**Crystals of space group P3m1 that contain nitrogen compared by mean nearest-neighbour distance and density of states near the Fermi level**

The table collects PBE results from SIESTA for the mean nearest-neighbour distance and density of states near the Fermi level of 12 crystals of space group P3m1 that contain nitrogen.

| crystal | mean nearest-neighbour distance (Å) | DOS within 0.2 eV of the Fermi level (states/eV per atom) |
|---|---|---|
| Cr2WMoN4 | 2.0947 | 0.565 |
| HfTiMoN3 | 2.1784 | 0.535 |
| CrW3N4 | 1.9493 | 0.525 |
| TaNbCN | 2.1993 | 0.521 |
| VW3CN3 | 2.1677 | 0.451 |
| TaNbN | 2.1762 | 0.400 |
| NbW3CN3 | 2.1964 | 0.399 |
| TaW3CN3 | 2.2014 | 0.393 |
| ZrHfTaN3 | 2.2425 | 0.364 |
| Ga2SbN | 2.1914 | 0.323 |
| ZrHf2C2N | 2.3006 | 0.168 |
| Al2GaAs2N | 2.2066 | 0.076 |

Crystals with a higher density of states near the Fermi level tend to have a smaller mean nearest-neighbour distance, although the trend is not strict. HfTiMoN3 departs from this trend: its density of states near the Fermi level is higher than that of VW3CN3 (0.535 states/eV per atom against 0.451 states/eV per atom), yet its mean nearest-neighbour distance is larger (2.1784 Å against 2.1677 Å). Along VW3CN3 2.1677 Å, NbW3CN3 2.1964 Å, TaW3CN3 2.2014 Å, one element descends its group and the mean nearest-neighbour distance rises with each step.